# Computed longitudinal speed of sound and Debye temperature across crystals of four elements

I run PET-OMat-S calculations in UPET for 9 crystals of four elements, and the table shows the resulting longitudinal speed of sound and Debye temperature.

| crystal | longitudinal speed of sound (km/s) | elastic Debye temperature (K) |
|---|---|---|
| Cs2SnICl5 (I4mm) | 2.011 | 111.19 |
| ZnCd2HgS4 (Pm) | 3.970 | 226.58 |
| Fe2Ni2Pt3Ir (Pmmm) | 4.186 | 348.00 |
| Ga6Sb3AsP2 (P31m) | 4.400 | 282.17 |
| Ga4Sb2AsP (P-42m) | 4.438 | 291.07 |
| La2AlFeO6 (R-3) | 5.335 | 532.17 |
| Al4SbAs2P (Pm) | 5.645 | 364.94 |
| TaCr2WP4 (Amm2) | 6.243 | 488.81 |
| Sc2AlFeO6 (R-3) | 8.171 | 678.88 |

I see a tendency for the longitudinal speed of sound to be higher in crystals whose Debye temperature is higher. Compare Fe2Ni2Pt3Ir with Ga6Sb3AsP2. The Debye temperature is 348.00 K for Fe2Ni2Pt3Ir and 282.17 K for Ga6Sb3AsP2. The longitudinal speed of sound is 4.186 km/s and 4.400 km/s. So Fe2Ni2Pt3Ir has the higher Debye temperature and yet the lower longitudinal speed of sound. Cs2SnICl5 has the lowest longitudinal speed of sound, 2.011 km/s, and Sc2AlFeO6 the highest, 8.171 km/s. Of the crystals in the table, 3 contain aluminium. Their mean longitudinal speed of sound is 6.384 km/s, against 4.208 km/s for the others.